Crystals of space group I-4 that contain sulfur and their volume per atom, minimum optical phonon frequency, elastic constant C13 and lattice parameter c

Listed here are 7 crystals of space group I-4 that contain sulfur with their volume per atom, minimum optical phonon frequency, elastic constant C13 and lattice parameter c. The values come from calculations with PET-MAD-S 1.6+D3(BJ), run in UPET.

```
crystal    volume per atom (Å³)  min. optical phonon at Γ (cm⁻¹)  C13 (GPa)    c (Å)
ZnAlBS4                   18.43                           125.12      60.21   9.1110
InAsS4                    25.50                            80.89      22.71   9.3402
AlGaAg2S4                 21.02                            39.21      56.80  10.2317
ZnAlInS4                  21.92                            95.09      35.09  10.9710
GaAsS4                    23.40                            99.90      26.63   9.1887
TiSnS4                    25.66                            92.09      20.98  10.1367
HfTiS4                    26.19                            81.28      15.82  10.0990
```

Between HfTiS4, at 15.82 GPa, and ZnAlBS4, at 60.21 GPa, lie all other elastic constants C13 of the table. In this table, elastic constants C13 and volumes per atom put the crystals in opposite orders throughout. Among the 3 crystals that contain aluminium, the elastic constant C13 averages 50.70 GPa. The remaining crystals average 21.54 GPa.